### Formation energy and density across crystals of space group Cm that contain selenium

SevenNet calculations with SevenNet-0 gave the formation energy and density of the 8 crystals of space group Cm that contain selenium set out in the table. The mean atomic mass given in the table is simply taken from the formula of each crystal.

| crystal | formation energy (eV/atom) | mean atomic mass (u) | density (g/cm³) |
|---|---|---|---|
| Ge2Sb2Se2S3 | -0.2134 | 71.43 | 4.46 |
| ZnCdSe2 | -0.6612 | 83.93 | 5.22 |
| MgCd4HgSe4S2 | -0.6522 | 87.88 | 5.15 |
| GeSnSb4Se8 | -0.2314 | 93.58 | 5.28 |
| Mg2PbTe2Se | -0.7675 | 98.33 | 4.66 |
| Cd7HgSe8 | -0.5761 | 101.20 | 5.58 |
| MgSn2Pb2Te2Se3 | -0.5538 | 116.82 | 6.55 |
| Cd2PbTe2Se | -0.4650 | 127.70 | 5.70 |

Where the mean atomic mass is higher, the density is mostly higher as well, though not in every case. Compare Mg2PbTe2Se and ZnCdSe2. Although Mg2PbTe2Se has the higher mean atomic mass (98.33 u, with 83.93 u for ZnCdSe2), its density is lower, at 4.66 g/cm³ against 5.22 g/cm³.

Volume per atom explains it: 35.0 Å³ for Mg2PbTe2Se and 26.7 Å³ for ZnCdSe2. That difference outweighs the heavier atoms of Mg2PbTe2Se, so Mg2PbTe2Se ends up the less dense of the two. The highest density in the table belongs to MgSn2Pb2Te2Se3 (6.55 g/cm³), and the lowest to Ge2Sb2Se2S3 (4.46 g/cm³).